# Computed substitution energy and density of states near the Fermi level for point defects in crystals that contain nitrogen

The table that follows reports the substitution energy and density of states near the Fermi level of 6 point defects in crystals that contain nitrogen, each calculated with LDA in CP2K.

```json
[
  {"crystal": "ZrTiN2", "crystal structure": "R-3m", "defect": "B-doped, cell of 32 atoms", "substitution energy (eV)": 3.27, "DOS within 0.4 eV of the Fermi level (states/eV per atom)": 0.3},
  {"crystal": "Al3Ga4BAs4N4", "crystal structure": "P3m1", "defect": "Sb-doped, cell of 32 atoms", "substitution energy (eV)": 1.77, "DOS within 0.4 eV of the Fermi level (states/eV per atom)": 0.2},
  {"crystal": "LaNiBN", "crystal structure": "P4/nmm", "defect": "Zn-doped, cell of 32 atoms", "substitution energy (eV)": 1.27, "DOS within 0.4 eV of the Fermi level (states/eV per atom)": 0.4},
  {"crystal": "Ga3As2N", "crystal structure": "P3m1", "defect": "Ge-doped, cell of 24 atoms", "substitution energy (eV)": 0.95, "DOS within 0.4 eV of the Fermi level (states/eV per atom)": 0.1},
  {"crystal": "AlGaPN", "crystal structure": "Pmm2", "defect": "Zn-doped, cell of 32 atoms", "substitution energy (eV)": 0.56, "DOS within 0.4 eV of the Fermi level (states/eV per atom)": 0.1},
  {"crystal": "In3AsPN", "crystal structure": "P3m1", "defect": "Se-doped, cell of 24 atoms", "substitution energy (eV)": -0.54, "DOS within 0.4 eV of the Fermi level (states/eV per atom)": 0.1}
]
```

The values of the substitution energy span from −0.54 eV, found for Se-doped In3AsPN, to 3.27 eV, found for B-doped ZrTiN2. There is a broad tendency for the density of states near the Fermi level to be higher in crystals whose substitution energy is higher. The trend does not hold for B-doped ZrTiN2 and Zn-doped LaNiBN. Although the substitution energy of B-doped ZrTiN2, 3.27 eV, is higher than that of Zn-doped LaNiBN, 1.27 eV, its density of states near the Fermi level is lower, at 0.3 states/eV per atom against 0.4 states/eV per atom. The defects studied carry no charge, and their energies are for atoms exchanged with the pure elements.